## The volume per atom, longitudinal speed of sound and bulk modulus of crystals of three elements

This table holds calculated volume per atom, longitudinal speed of sound and bulk modulus for 17 crystals of three elements. The method was MACE-MPA-0, run in MACE.

| crystal | volume per atom (Å³) | longitudinal speed of sound (km/s) | bulk modulus (GPa) |
|---|---|---|---|
| Cs2WCl6 (Fm-3m) | 33.80 | 1.70 | 6 |
| InAuSb2 (P-4m2) | 32.91 | 2.74 | 43 |
| In3AsP2 (I-4m2) | 27.61 | 4.52 | 64 |
| LaCd2Ge2 (P-3m1) | 25.62 | 3.75 | 56 |
| BaTiS3 (R3m) | 22.89 | 4.43 | 55 |
| Mn5CuSe6 (R-3) | 19.66 | 3.79 | 56 |
| NiSnSe (P2_13) | 18.90 | 4.31 | 89 |
| ZnBeS2 (P3m1) | 17.34 | 6.30 | 79 |
| MnCuS2 (R-3m) | 16.68 | 4.81 | 63 |
| Ta3Ru2W (P4/mmm) | 16.41 | 4.79 | 251 |
| AlCu2Ag (R3m) | 14.48 | 4.45 | 101 |
| Ta2WSi6 (C222) | 14.06 | 7.37 | 277 |
| Si3GeC2 (P2_1) | 13.39 | 7.84 | 143 |
| CoPdSi2 (Pmc2_1) | 13.13 | 6.02 | 159 |
| Nb2Mo4N3 (C2/m) | 12.72 | 6.40 | 270 |
| TaVCo6 (Cmmm) | 11.80 | 5.72 | 209 |
| CrMo2N3 (P-3m1) | 9.51 | 8.95 | 412 |

CrMo2N3 has the highest bulk modulus in the table, at 412 GPa. Cs2WCl6 has the lowest, at 6 GPa. Where the volume per atom is larger, the bulk modulus is mostly lower.

Ta3Ru2W and Si3GeC2 break the tendency. With 16.41 Å³, the volume per atom of Ta3Ru2W is larger than the 13.39 Å³ of Si3GeC2. Its bulk modulus, 251 GPa, is higher than the 143 GPa of Si3GeC2. The tendency fails for Ta2WSi6 and TaVCo6 too. With 14.06 Å³ against 11.80 Å³, Ta2WSi6 has the larger volume per atom. Its bulk modulus, 277 GPa, is higher than the 209 GPa found for TaVCo6. Split the table in two. The 3 crystals that contain tantalum average 246 GPa in bulk modulus. The others average 114 GPa. Compare MnCuS2 and Ta3Ru2W. Their volume per atom is close, at 16.68 Å³ and 16.41 Å³. Their bulk modulus is far apart, at 63 GPa and 251 GPa.